### Crystals that contain bismuth and their formation energy and mean nearest-neighbour distance

This table collects calculated formation energy and mean nearest-neighbour distance for 14 crystals that contain bismuth, obtained with PET-MAD-S 1.6 as implemented in UPET 0.3.1.

| crystal | structure | formation energy (eV/atom) | mean nearest-neighbour distance (Å) |
|---|---|---|---|
| In5TlBi6 | P-4m2 | 0.0007 | 3.115 |
| CaMg2Bi2 | P-3m1 | -0.7051 | 3.005 |
| Li2Bi2Se3S | Imm2 | -0.8120 | 2.809 |
| LiMgBi | half-Heusler | -0.3325 | 2.803 |
| Ba2Cd2BiAsF2 | P2_1/m | -2.0312 | 2.726 |
| In4BiP3 | I4mm | 0.0708 | 2.716 |
| Al4BiSb3 | Pmm2 | -0.1961 | 2.688 |
| In2AuBiSe2 | I-4m2 | -0.2216 | 2.677 |
| LiBeBi | P6_3/mmc | -0.0382 | 2.676 |
| CuPdSnBi | P3m1 | -0.1655 | 2.675 |
| Nb6AlBi | Pm-3 | -0.1469 | 2.637 |
| Cs2HgBiF6 | Fm-3m | -2.4302 | 2.514 |
| CuBiF4 | R-3m | -1.9739 | 2.309 |
| Cu4BiAs3S4 | Pm | -0.2329 | 2.300 |

At 0.0708 eV/atom, the formation energy of In4BiP3 is the highest in the table, while Cs2HgBiF6 has the lowest, -2.4302 eV/atom. Between mean nearest-neighbour distance and formation energy, the table shows no evident trend. For CuBiF4 and Cu4BiAs3S4, the mean nearest-neighbour distance is nearly identical (2.309 Å, 2.300 Å), while the formation energy is -1.9739 eV/atom and -0.2329 eV/atom respectively. Averaged over the 3 crystals that contain fluorine, the formation energy is -2.1451 eV/atom, compared with -0.2527 eV/atom for the rest.